For 11 crystals of three elements, the formation energy, net spin moment per atom and volume per atom were calculated with PBE+U using VASP. The results are given in the table. The column of mean atomic masses follows from the formulas and requires no calculation of the crystals.

| crystal | formation energy (eV/atom) | net moment per atom (μB) | volume per atom (Å³) | mean atomic mass (u) |
|---|---|---|---|---|
| Na6CrO5 (Cmcm) | -1.683 | 0.2 | 12.8 | 22 |
| Cr4Sb2O11 (C2/m) | -1.845 | 0.5 | 11.8 | 37 |
| V3GeO8 (C2) | -2.212 | 0.2 | 9.6 | 29 |
| NiCu2F4 (Imma) | -1.569 | 0.3 | 12.8 | 37 |
| MnSnF4 (C2/c) | -2.691 | 0.0 | 17.9 | 42 |
| GdCo4B4 (P4_2/nmc) | -0.465 | 0.8 | 9.8 | 48 |
| Mn3Pb2O9 (Cc) | -1.516 | 0.5 | 13.7 | 52 |
| Co5Cu3O8 (C2/m) | -1.093 | 0.1 | 10.1 | 38 |
| V4Ag2O11 (C2/m) | -1.972 | 0.0 | 12.6 | 35 |
| CdFeF5 (P2_1/c) | -2.585 | 0.0 | 14.6 | 38 |
| FeSO4 (Pnma) | -1.862 | 0.0 | 12.4 | 25 |

The highest formation energy in the table is found for GdCo4B4, with -0.465 eV/atom. The lowest formation energy is that of MnSnF4, with -2.691 eV/atom. For most pairs of crystals in the table, the one with the larger net spin moment per atom also has the higher formation energy. An exception is Cr4Sb2O11: its net spin moment per atom is larger than that of Co5Cu3O8 (0.5 μB against 0.1 μB), yet its formation energy is lower (-1.845 eV/atom against -1.093 eV/atom). Grouping the table by whether the crystals contain fluorine gives a mean formation energy of -2.282 eV/atom for those 3 crystals and -1.581 eV/atom for the others.